Using SIESTA with PBE+D3, the minimum direct gap and volume per atom were calculated for 11 crystals of three elements. The table below shows what came out.

\begin{tabular}{lrr}
\hline
crystal & minimum direct gap (eV) & volume per atom (Å³) \\
\hline
LaClO (P4/nmm) & 4.0 & 19.5 \\
Ca2SnO4 (Pbam) & 2.6 & 13.4 \\
MgGeN2 (Pna2\_1) & 2.5 & 12.2 \\
Na6CdI8 (Fm-3m) & 2.5 & 34.2 \\
CsCdCl3 (cubic perovskite) & 2.1 & 29.8 \\
MgSnO3 (Pnma) & 1.7 & 11.5 \\
Mg2Zn3Te5 (R3m) & 1.5 & 31.3 \\
CaCu2O2 (I4\_1/amd) & 1.4 & 13.0 \\
ZnSnO3 (R-3) & 1.3 & 11.9 \\
Cd4SeS3 (Cm) & 1.1 & 26.2 \\
Ga2TeSe (R3m) & 0.4 & 28.4 \\
\hline
\end{tabular}

The crystal with the largest volume per atom is Na6CdI8 (34.2 Å³), and the one with the smallest volume per atom is MgSnO3 (11.5 Å³). If we compare the minimum direct gap with the volume per atom, no clear pattern appears. Knowing one of them here does not tell us much about the other. We can split the table into two groups. The 5 crystals that contain oxygen have an average volume per atom of 13.9 Å³, and the other crystals average 27.0 Å³.